For 13 crystals that contain bromine, the volume per atom, density and band gap were calculated with PBE using VASP. The results are given in the table. Values of the mean atomic mass were obtained from the formula, not from the calculations.

```
crystal      structure  mean atomic mass (u)  volume per atom (Å³)  density (g/cm³)  band gap (eV)
Cs2TlBiBr6       Fm-3m                115.86                44.240            4.349            1.8
K3I2Br           P-3m1                 75.17                43.381            2.877            3.8
Rb6Br4O           R-3c                 77.13                39.272            3.261            1.5
CsLiBr2         P4/nmm                 74.91                34.599            3.595            4.1
K2SeBr6         I4/mmm                 70.73                33.943            3.460            1.7
K6IBrO2         P4/mmm                 47.34                30.300            2.594            0.9
La2Te2BrCl      P2_1/c                108.06                29.742            6.033            0.8
Na2InBr2Cl        P3m1                 59.34                29.285            3.365            2.9
Na4AsBr         I4/mmm                 41.13                29.004            2.355            0.0
Ag3BrCl2         P-6m2                 79.07                23.310            5.633            0.7
LiAg3Br2Cl2       P4mm                 70.16                22.947            5.077            0.9
TaBrO2          P4/mmm                 73.21                20.070            6.057            1.3
Ta4CBr            P4mm                135.95                17.363           13.002            0.0
```

A larger volume per atom is mostly accompanied by a larger band gap in this table. An exception is Cs2TlBiBr6: its volume per atom is larger than that of CsLiBr2 (44.240 Å³ against 34.599 Å³), yet its band gap is smaller (1.8 eV against 4.1 eV).

Volumes calculated with PBE tend to exceed measured values slightly, so the densities are slightly underestimated.